Calculated values (LDA, CP2K) of the band gap and electron affinity for 16 films with (110) faces follow. The crystal structures were relaxed beforehand with r2SCAN.

```
crystal        crystal structure    film  band gap (eV)  electron affinity (eV)
SnSeS(110)                  Imma  10.6 Å            0.5                     5.5
CuInS2(110)                I-42d   7.8 Å            0.7                     4.6
ZnSiP2(110)                I-42d   9.5 Å            1.0                     4.8
ZnO(110)             zinc blende   9.7 Å            1.1                     5.2
BSbO4(110)              I4_1/amd   6.7 Å            1.4                     6.9
Ga2InP3(110)              Cmc2_1  11.6 Å            1.4                     4.1
InAgSe2(110)               I-42d   4.3 Å            1.8                     4.2
MgO(110)               rock salt   6.0 Å            1.8                     3.2
ZnS(110)             zinc blende  11.4 Å            2.2                     3.9
AlN(110)             zinc blende  13.9 Å            2.6                     3.1
LaVO4(110)              I4_1/amd   7.9 Å            2.8                     4.5
ZrO2(110)               I4_1/amd   5.7 Å            3.8                     3.2
RbKIBr(110)               P4/mmm   6.9 Å            4.0                     2.1
Na3BrCl2(110)             I4/mmm  11.4 Å            4.5                     2.3
Cs3AlF6(110)               Fm-3m   9.8 Å            4.8                     1.9
Cs2SiF6(110)               Fm-3m   9.4 Å            6.4                     1.6
```

Of all entries, Cs2SiF6(110) has the largest band gap, at 6.4 eV, and SnSeS(110) the smallest, at 0.5 eV. Where the electron affinity is larger, the band gap is mostly smaller. BSbO4(110) goes against this: its electron affinity is larger than that of CuInS2(110) (6.9 eV against 4.6 eV), yet its band gap is larger (1.4 eV against 0.7 eV). Likewise, LaVO4(110) and MgO(110) do not follow the trend. Of the two, LaVO4(110) has the larger electron affinity (4.5 eV against 3.2 eV), while its band gap, 2.8 eV, is larger than the 1.8 eV of MgO(110). For the 3 crystals that contain sulfur, the mean band gap is 1.1 eV, against 2.9 eV for the others.